**Product of resistivity and mean free path and basal-plane Drude plasma energy of crystals of two elements**

The table holds calculated product of resistivity and mean free path and basal-plane Drude plasma energy. It covers 10 crystals of two elements. The calculations used WC in FLEUR MaX-R8.1. The atomic positions and cells were relaxed with PBEsol before this step. The mean atomic mass is not a calculated result. It follows from the formula.

| crystal | structure | mean atomic mass (u) | resistivity × mean free path (×10⁻¹⁶ Ω m²) | basal-plane Drude plasma energy (eV) |
|---|---|---|---|---|
| LiCu | P4/mmm | 35.24 | 8.2 | 8.033 |
| TiAl | P4/mmm | 37.42 | 8.7 | 5.101 |
| MoC | WC type | 53.98 | 16.2 | 4.442 |
| MoP | WC type | 63.46 | 11.1 | 5.234 |
| MgAg | R-3m | 66.09 | 9.1 | 8.040 |
| AlAg | R-3m | 67.43 | 8.5 | 8.522 |
| CuMo | P4/mmm | 79.75 | 5.9 | 8.742 |
| CuRh | R-3m | 83.23 | 5.0 | 7.509 |
| WC | WC type | 97.93 | 24.7 | 3.363 |
| CuIr | P4/mmm | 127.88 | 4.4 | 8.046 |

The product of resistivity and mean free path ranges from 4.4 ×10⁻¹⁶ Ω m² for CuIr to 24.7 ×10⁻¹⁶ Ω m² for WC. As a rule, the basal-plane Drude plasma energy is lower where the product of resistivity and mean free path is larger. The rule is not strict.

Not every pair fits. For AlAg the product of resistivity and mean free path is 8.5 ×10⁻¹⁶ Ω m² and the basal-plane Drude plasma energy is 8.522 eV. For CuRh they are 5.0 ×10⁻¹⁶ Ω m² and 7.509 eV. The basal-plane Drude plasma energy of AlAg is higher, although its product of resistivity and mean free path is larger. Of the crystals listed, 4 contain copper. Mean product of resistivity and mean free path: 5.9 ×10⁻¹⁶ Ω m². Mean for the remainder: 13.0 ×10⁻¹⁶ Ω m².